Table of computed outward shift of the neighbours, defect formation energy and maximum shift of a host atom for point defects in crystals that contain arsenic

The table lists the outward shift of the neighbours, defect formation energy and maximum shift of a host atom of 15 point defects in crystals that contain arsenic. We calculate all values with PBEsol in VASP 6.6.1.

| crystal | crystal structure | defect | mean outward shift of neighbours (Å) | defect formation energy (eV) | max. shift of a host atom (Å) |
|---|---|---|---|---|---|
| Al2AsP | R3m | Al vacancy (next to 1 As and 3 P), cell of 27 atoms | -0.1 | 4.928 | 0.297 |
| Al6InAs2P5 | Imm2 | P vacancy (site 1 of 5), cell of 27 atoms | -0.1 | 3.905 | 0.763 |
| Al2Ga2SbAs3 | R3m | As vacancy (next to 4 Al), cell of 31 atoms | -0.3 | 3.521 | 0.543 |
| Al2Ga3Sb3As2 | Imm2 | As vacancy, cell of 29 atoms | -0.3 | 2.806 | 0.928 |
| ZnSiAs2 | I-42d | As vacancy, cell of 31 atoms | 0.0 | 2.784 | 0.372 |
| Al2In3SbAs4 | R3m | In vacancy (site 2 of 3), cell of 29 atoms | -0.4 | 2.557 | 0.490 |
| Ga6SbAs3P2 | P3m1 | P-on-Ga antisite (site 5 of 6), cell of 36 atoms | 0.0 | 2.234 | 0.161 |
| ScAlInAs3 | P3m1 | Al-on-As antisite (next to 3 In and 3 Sc), cell of 24 atoms | 0.1 | 2.009 | 0.099 |
| Al2GaAs3 | P3m1 | As-on-Ga antisite, cell of 24 atoms | 0.1 | 1.946 | 0.136 |
| AlIn2Sb2As | P3m1 | In-on-Sb antisite (next to 3 Al and 1 In), cell of 24 atoms | 0.0 | 1.672 | 0.096 |
| GaIn4SbAs4 | R3m | As-on-In antisite (site 2 of 4), cell of 30 atoms | 0.0 | 1.643 | 0.048 |
| Mg3AsP | Pmm2 | As-on-P antisite, cell of 30 atoms | 0.0 | 0.078 | 0.103 |
| Ga2AsP | R3m | P-on-As antisite (site 1 of 2), cell of 32 atoms | -0.1 | -0.199 | 0.064 |
| Al3In2Sb3As2 | Cm | Al-on-In antisite (next to 1 As and 3 Sb), cell of 30 atoms | -0.1 | -0.223 | 0.129 |
| Al3SbAsP | Cm | P-on-Sb antisite, cell of 36 atoms | -0.2 | -0.820 | 0.224 |

A larger maximum shift of a host atom mostly goes with a higher defect formation energy in this set. The P-on-Sb antisite in Al3SbAsP and the Al-on-As antisite in ScAlInAs3 illustrate a departure: the maximum shift of a host atom is 0.224 Å for the P-on-Sb antisite in Al3SbAsP and 0.099 Å for the Al-on-As antisite in ScAlInAs3, but the defect formation energy of the P-on-Sb antisite in Al3SbAsP (-0.820 eV) is lower than that of the Al-on-As antisite in ScAlInAs3 (2.009 eV).

We find a further counterexample in the As vacancy in Al2Ga3Sb3As2 and the Al vacancy in Al2AsP. With 0.928 Å, the As vacancy in Al2Ga3Sb3As2 has the larger maximum shift of a host atom, while the Al vacancy in Al2AsP reaches 0.297 Å. The defect formation energy of the As vacancy in Al2Ga3Sb3As2, however, is lower, at 2.806 eV compared with 4.928 eV for the Al vacancy in Al2AsP. The table spans maximum shift of a host atom values between 0.048 Å, for the As-on-In antisite in GaIn4SbAs4, and 0.928 Å, for the As vacancy in Al2Ga3Sb3As2. All defects are neutral, and their energies refer to atoms exchanged with the pure elements.